For 11 crystals of space group Cmmm, we calculated the volume per atom and density with rigid-ion Morse in LAMMPS 22 Jul 2025, and the results are listed in the table. The mean atomic mass in the table is not a calculated result. It follows directly from the chemical formula.

```
crystal     volume per atom (Å³)  mean atomic mass (u)  density (g/cm³)
Ba3Zr2SnO9                  14.5                  57.1             6.53
Ba2SrZr3O9                  14.6                  52.0             5.90
Ba3ZrTi2O9                  13.5                  49.5             6.11
Sr3ZrSn2O9                  13.8                  49.0             5.91
ZrGeO4                      11.1                  38.0             5.70
CoNi3O4                      9.3                  37.4             6.69
Zn2SiO4                     10.0                  31.8             5.27
Si2GeSnO8                    9.5                  31.3             5.50
ZrTi3O8                     11.0                  30.2             4.55
ZrSi3O8                      9.4                  25.3             4.46
Mg5ZnO6                      9.4                  23.6             4.14
```

A higher mean atomic mass usually goes with a higher density in this table. This is a tendency, and it has exceptions. The tendency does not hold everywhere. Take Ba2SrZr3O9 and CoNi3O4: Ba2SrZr3O9 has the higher mean atomic mass, 52.0 u against 37.4 u, but its density of 5.90 g/cm³ is lower than the 6.69 g/cm³ of CoNi3O4. Why is Ba2SrZr3O9 less dense than CoNi3O4 when its atoms are heavier? Its atoms occupy more space (14.6 Å³ against 9.3 Å³ per atom). With density given by mean atomic mass over volume per atom, this difference in volume decides the comparison. Averaged over the 3 crystals that contain barium, the density is 6.18 g/cm³, compared with 5.28 g/cm³ for the remaining ones.

Not every crystal in this list is necessarily one that can be made. Calculations like these do not decide that, and some of the crystals exist only on paper.